### Table of density of states near the Fermi level and work function for films that contain sulfur

This table holds calculated density of states near the Fermi level and work function for 8 films that contain sulfur, obtained with LDA in CP2K. All structures had first been relaxed with r2SCAN.

| crystal | crystal structure | film | DOS within 0.2 eV of the Fermi level (states/eV per atom) | work function (eV) |
|---|---|---|---|---|
| NiSbS(001) | P2_13 | 5.9 Å | 0.645 | 4.744 |
| ZrS(10-10) | NiAs type | 8.7 Å | 0.949 | 3.875 |
| ZnAsS(010) | Pnma | 5.5 Å | 0.355 | 4.910 |
| YTi2S4I(101) | P4/mmm | 12.4 Å | 0.552 | 4.994 |
| CuAsS(001) | Pnma | 8.0 Å | 0.541 | 4.953 |
| Cd3SeS2(11-20) | P-3m1 | 5.8 Å | 0.416 | 5.240 |
| TlNi2S2(101) | I4/mmm | 3.6 Å | 0.663 | 4.705 |
| Cd5Se4S(100) | Immm | 7.9 Å | 0.068 | 5.226 |

The lowest density of states near the Fermi level in the table belonged to Cd5Se4S(100) (0.068 states/eV per atom), the highest to ZrS(10-10) (0.949 states/eV per atom). Where the work function was larger, the density of states near the Fermi level was usually lower. One exception was YTi2S4I(101): its work function was larger than that of ZnAsS(010) (4.994 eV against 4.910 eV), yet its density of states near the Fermi level was higher (0.552 states/eV per atom against 0.355 states/eV per atom).